Calculated ionisation energy, minimum direct gap and electron affinity of films that contain aluminium

This table covers 10 films that contain aluminium. For each crystal it gives the ionisation energy, minimum direct gap and electron affinity. The values come from calculations with HSE06@PBE in GPAW. Structure relaxation was done separately, with PBEsol.

| crystal | crystal structure | film | ionisation energy (eV) | minimum direct gap (eV) | electron affinity (eV) |
|---|---|---|---|---|---|
| AlAgS2(11-20) | P3m1 | 15.7 Å | 6.503 | 2.6 | 3.901 |
| Al2GaP3(100) | Imm2 | 5.8 Å | 6.014 | 1.3 | 4.943 |
| Al2GaAs3(010) | Imm2 | 12.1 Å | 5.554 | 2.3 | 3.934 |
| Al2SiGeO7(010) | Cm | 3.9 Å | 7.098 | 3.0 | 4.136 |
| AlGa2AsP2(100) | I-4m2 | 7.8 Å | 5.713 | 2.4 | 3.903 |
| AlGaO3(10-11) | R-3 | 4.0 Å | 7.507 | 4.4 | 3.146 |
| Al2GaAsP2(11-20) | P3m1 | 3.9 Å | 6.188 | 2.9 | 3.462 |
| Al3SbAs2(11-20) | P3m1 | 6.2 Å | 5.482 | 0.7 | 4.820 |
| Al5As4P(010) | Cm | 8.0 Å | 5.849 | 2.1 | 4.004 |
| Al3GaIn2N6(10-10) | – | 9 Å, In at the surface | 5.883 | 2.2 | 3.789 |

The ionisation energy ranges from 5.482 eV for Al3SbAs2(11-20) to 7.507 eV for AlGaO3(10-11). Crystals with a higher ionisation energy mostly have a larger minimum direct gap as well. The tendency does not hold for Al2GaP3(100) and Al2GaAs3(010). The ionisation energy of Al2GaP3(100) is 6.014 eV, that of Al2GaAs3(010) is 5.554 eV. The minimum direct gap of Al2GaP3(100) is 1.3 eV, that of Al2GaAs3(010) is 2.3 eV, so it is smaller for Al2GaP3(100). Averaged over the 5 crystals that contain arsenic, the ionisation energy is 5.757 eV. Averaged over the others, it is 6.601 eV. A similar ionisation energy does not mean a similar minimum direct gap. Al2GaAs3(010) and Al3SbAs2(11-20) show this. Their ionisation energies are 5.554 eV and 5.482 eV, their minimum direct gaps 2.3 eV and 0.7 eV.